These are calculated values, not measured ones: volume per atom, formation energy and density for 13 crystals that contain titanium, computed with PBE using Quantum ESPRESSO 7.5. The calculations do not produce the mean atomic mass. It is taken from the formula.

\begin{tabular}{lrrrrr}
\hline
crystal & structure & mean atomic mass (u) & volume per atom (Å³) & formation energy (eV/atom) & density (g/cm³) \\
\hline
Zr3TiNb2N6 & Pm & 49.3 & 11.28 & -1.494 & 7.253 \\
TiSi2 & Cmcm & 34.7 & 14.34 & -0.565 & 4.016 \\
TiMo3 & P4/mmm & 83.9 & 15.74 & -0.105 & 8.855 \\
TiIr2WO8 & Pm & 62.0 & 11.09 & -1.602 & 9.285 \\
Ti2TaRu3 & P4/mmm & 96.6 & 15.04 & -0.614 & 10.668 \\
TiTa2Nb2WN6 & P-6 & 72.0 & 11.21 & -1.098 & 10.659 \\
La2YTi3O9 & P-3m1 & 43.6 & 12.17 & -3.104 & 5.951 \\
TiCu2Mo & Pmn2\_1 & 67.7 & 14.03 & 0.151 & 8.014 \\
ZrTiSe4 & P-4m2 & 75.8 & 22.93 & -0.907 & 5.490 \\
TiTaNb5N7 & I4mm & 56.5 & 10.66 & -1.108 & 8.804 \\
Ti8Si5Ge3 & Cm & 46.3 & 15.49 & -0.568 & 4.965 \\
HfTiVN3 & P3m1 & 53.2 & 10.06 & -1.450 & 8.785 \\
ZrTiGe2Se8 & Immm & 76.3 & 24.69 & -0.507 & 5.135 \\
\hline
\end{tabular}

There is a tendency for the formation energy to be higher where the volume per atom is larger. ZrTiSe4 and TiCu2Mo go against this: the volume per atom of ZrTiSe4 is larger (22.93 Å³ against 14.03 Å³), yet its formation energy is lower (−0.907 eV/atom against 0.151 eV/atom). The extremes of the volume per atom are ZrTiGe2Se8 at 24.69 Å³ and HfTiVN3 at 10.06 Å³. Volumes from PBE usually come out slightly larger than measured ones, which makes the densities slightly too low.